Below you'll find net spin moments per atom for 10 crystals that contain nickel. These are calculated values (r2SCAN, run in the unnamed plane-wave code). The atomic positions and cells were relaxed with PBEsol first, and the calculations here were run on those structures. The values for mean atomic mass follow from the formula alone and weren't calculated.

| crystal | structure | net moment per atom (μB) | mean atomic mass (u) |
|---|---|---|---|
| Fe3CoNi5Pt3 | Pmmm | 1.379 | 92 |
| CoNiCu4 | R-3m | 0.359 | 62 |
| Ni8CN | P4/mmm | 0.383 | 50 |
| Al6CoNiRu4 | Cmmm | 0.060 | 57 |
| SrNiO2 | Cmcm | 0.000 | 45 |
| Al2Ni3 | P4/mmm | 0.043 | 46 |
| FeNiB2 | Amm2 | 0.355 | 34 |
| FeNi3B4 | Amm2 | 0.180 | 34 |
| MnCoNi6 | P4/mmm | 1.244 | 58 |
| Fe5Ni4Pt | P4/mmm | 1.746 | 71 |

Of all the crystals listed, Fe5Ni4Pt has the largest net spin moment per atom and SrNiO2 the smallest net spin moment per atom: 1.746 μB and 0.000 μB, respectively. Crystals with a higher mean atomic mass mostly have a larger net spin moment per atom as well, though not in every case.

A case that breaks the pattern is Al2Ni3. Its mean atomic mass is higher than that of FeNiB2 (46 u vs. 34 u), and still its net spin moment per atom is smaller, 0.043 μB against 0.355 μB for FeNiB2. With 57 u and 58 u, Al6CoNiRu4 and MnCoNi6 are almost level in mean atomic mass. Their net spin moment per atom is another matter: 0.060 μB against 1.244 μB. For the 4 crystals that contain iron, the mean net spin moment per atom is 0.915 μB. For all the others it is 0.348 μB.